Below, the maximum zone-centre phonon frequency without LO shift, density, band gap and lattice parameter a of 9 crystals of space group Pmm2 are shown. These values were obtained from PBE+D3(BJ) calculations in SIESTA.

```
crystal     max. phonon at Γ, no LO shift (cm⁻¹)  density (g/cm³)  band gap (eV)  a (Å)
Si3SnC4                                    856.9             4.46          0.852   3.20
Si3PbC4                                    851.4             5.83          0.756   3.23
ZnSn3O4                                    517.1             5.72          0.683   3.84
MgZn3Se4                                   320.2             4.61          1.663   4.09
MgZn2HgSe4                                 325.1             5.59          0.953   4.14
ZnHgTeSe                                   204.8             6.73          0.000   4.32
CaMgAsI                                    339.5             3.07          1.169   4.51
MgHgTeSe                                   290.4             5.79          0.674   4.52
CdHgTeSe                                   180.7             6.71          0.000   4.52
```

Of these crystals, 3 contain tellurium. Their mean band gap is 0.225 eV. For the others, it is 1.013 eV. In most cases, a larger band gap goes with a lower density. Exceptions may occur. Si3PbC4 is an exception. Its band gap is larger than that of ZnSn3O4 (0.756 eV against 0.683 eV). Yet its density, 5.83 g/cm³, is higher than that of ZnSn3O4, 5.72 g/cm³.